**Computed minimum direct gap, density, maximum zone-centre phonon frequency without LO shift and effective electron mass across crystals that contain bromine**

We report the minimum direct gap, density, maximum zone-centre phonon frequency without LO shift and effective electron mass of 7 crystals that contain bromine. The values were obtained from PBEsol calculations in VASP.

| crystal | structure | minimum direct gap (eV) | density (g/cm³) | max. phonon at Γ, no LO shift (cm⁻¹) | electron mass (mₑ) |
|---|---|---|---|---|---|
| Cs2IBr | Heusler | 4.128 | 4.62 | 70.25 | 0.285 |
| Cs2Cd2Br3Cl3 | R-3m | 0.964 | 4.54 | 249.97 | 0.182 |
| Rb2SnBr6 | Fm-3m | 1.117 | 4.26 | 211.02 | 0.300 |
| SnBrCl | Cmmm | 1.773 | 3.91 | 210.21 | 0.275 |
| KMgHBr2 | Pmmm | 4.260 | 3.27 | 1339.82 | 0.372 |
| LiBrO3 | R3m | 3.563 | 2.83 | 799.03 | 0.824 |
| Li4BrN | P-43m | 0.735 | 1.67 | 733.48 | 0.279 |

Of all crystals listed, Cs2IBr has the highest density (4.62 g/cm³), while Li4BrN has the lowest density (1.67 g/cm³). There is a tendency for the density to be lower where the maximum zone-centre phonon frequency without LO shift is higher. The tendency does not hold for Cs2Cd2Br3Cl3 and SnBrCl. Although Cs2Cd2Br3Cl3 has a higher maximum zone-centre phonon frequency without LO shift, 249.97 cm⁻¹ compared with 210.21 cm⁻¹, its density of 4.54 g/cm³ is higher than the 3.91 g/cm³ of SnBrCl. KMgHBr2 and Li4BrN likewise run against the tendency. With 1339.82 cm⁻¹, KMgHBr2 has a higher maximum zone-centre phonon frequency without LO shift than Li4BrN, which has 733.48 cm⁻¹. Nevertheless, the density of KMgHBr2 is higher: 3.27 g/cm³ versus 1.67 g/cm³.